### Computed band gaps across crystals that contain oxygen

Below are 7 crystals that contain oxygen with their band gaps, as calculated in GPAW with PBE+U. Before these calculations, all structures were relaxed with PBE. Unlike the other columns, the mean atomic mass needs no calculation beyond the formula.

```
crystal             mean atomic mass (u)  band gap (eV)
AlCuO2 (P6_3/mmc)                  30.63            2.1
TiCuPbO4 (I4mm)                    54.66            0.0
Ta3VO10 (Pm)                       53.84            1.3
TaVO5 (Pm)                         44.56            1.0
AlFeBi2O6 (P4/mmm)                 59.68            0.0
AlCuO2 (P4mm)                      30.63            0.0
LiCoO2 (P6_3mc)                    24.47            2.6
```

- There is a rough trend that the band gap is smaller where the mean atomic mass is higher.
- The trend breaks for Ta3VO10 and AlCuO2 (P4mm). Ta3VO10 has a mean atomic mass of 53.84 u and AlCuO2 (P4mm) one of 30.63 u, yet the band gap is 1.3 eV for Ta3VO10 and 0.0 eV for AlCuO2 (P4mm), so larger for Ta3VO10.
- TiCuPbO4 and Ta3VO10 have nearly the same mean atomic mass (54.66 u and 53.84 u), but clearly different band gaps (0.0 eV and 1.3 eV).